### Zirconium-doped crystals: distance to the site's neighbours and density of states near the Fermi level

We report calculated distance to the site's neighbours and density of states near the Fermi level for 17 zirconium-doped crystals. Calculations used PBEsol in the unnamed plane-wave code.

| crystal | crystal structure | defect | mean distance to neighbours (Å) | DOS within 0.4 eV of the Fermi level (states/eV per atom) |
|---|---|---|---|---|
| HfPtTe2Se2 | – | Zr-doped, sheet, cell of 36 atoms | 2.88 | 0.259 |
| TiTaSi4 | F222 | Zr-doped, cell of 36 atoms | 2.87 | 0.271 |
| Hf2Ti3C2N3 | R3m | Zr-doped, cell of 40 atoms | 2.26 | 0.304 |
| Ba2TiRuO6 | Fm-3m | Zr-doped, cell of 40 atoms | 2.05 | 0.305 |
| TiTaNb2N4 | P3m1 | Zr-doped, cell of 32 atoms | 2.23 | 0.316 |
| Ti3AlC2 | P6_3/mmc | Zr-doped, cell of 48 atoms | 2.18 | 0.324 |
| AuSn | NiAs type | Zr-doped, cell of 32 atoms | 2.82 | 0.418 |
| ScAl | CsCl type | Zr-doped, cell of 32 atoms | 2.91 | 0.515 |
| Ti2InN | P6_3/mmc | Zr-doped, cell of 32 atoms | 2.20 | 0.520 |
| NbWMo | P3m1 | Zr-doped, cell of 27 atoms | 2.79 | 0.533 |
| TiAl3 | Cu3Au type | Zr-doped, cell of 32 atoms | 2.84 | 0.540 |
| Ti2CuAg | P4mm | Zr-doped, cell of 32 atoms | 2.92 | 0.607 |
| Ti3AlC | Pm-3m | Zr-doped, cell of 40 atoms | 2.18 | 0.658 |
| Ti2Cu | I4/mmm | Zr-doped, cell of 27 atoms | 2.88 | 0.769 |
| Ru | hcp | Zr-doped, cell of 36 atoms | 2.73 | 0.825 |
| Ti3Mn8Al | P3m1 | Zr-doped, cell of 36 atoms | 2.81 | 1.141 |
| Ta15W | Pm-3m | Zr-doped, cell of 32 atoms | 2.92 | 1.240 |

The density of states near the Fermi level of Zr-doped Ta15W, 1.240 states/eV per atom, is the maximum of the set. The minimum, 0.259 states/eV per atom, belongs to Zr-doped HfPtTe2Se2. Within this table, distance to the site's neighbours does not follow density of states near the Fermi level in any evident way. For Zr-doped ScAl and Zr-doped Ti2InN, density of states near the Fermi level agrees closely (0.515 states/eV per atom against 0.520 states/eV per atom), but distance to the site's neighbours does not (2.91 Å against 2.20 Å).